**Crystals of space group Pmn2_1, shear modulus, Poisson's ratio, density and formation energy**

Computed with r2SCAN (unnamed code): shear modulus, Poisson's ratio, density and formation energy for 10 crystals of space group Pmn2_1.

```
crystal    shear modulus (GPa)  Poisson's ratio  density (g/cm³)  formation energy (eV/atom)
YSc3O6                   56.82            0.321             4.80                     -3.6795
CsRbPb2I6                 6.28            0.293             5.10                     -1.3373
LiAgCl2                   4.63            0.417             3.32                     -1.3327
ZnAg2SnS4                17.66            0.367             4.77                     -0.5070
RuTeSe                   79.95            0.237             8.20                     -0.4374
NbWC                    158.00            0.274            12.18                     -0.3757
FeTeS                    93.55            0.183             6.91                     -0.2093
OsTeSe                   90.15            0.234            10.51                     -0.1779
WMoC                    169.52            0.280            13.01                     -0.1127
FeAsI                    63.09            0.193             7.26                      0.1242
```

LiAgCl2 tops the table in Poisson's ratio with 0.417, while FeTeS sits at the bottom with 0.183. Where the Poisson's ratio is higher, the formation energy is mostly lower.

LiAgCl2 and YSc3O6 go against this: LiAgCl2 has the higher Poisson's ratio (0.417 vs 0.321), yet its formation energy is higher (-1.3327 eV/atom vs -3.6795 eV/atom). The Poisson's ratio averages 0.218 over the 3 crystals that contain tellurium and 0.306 over the rest.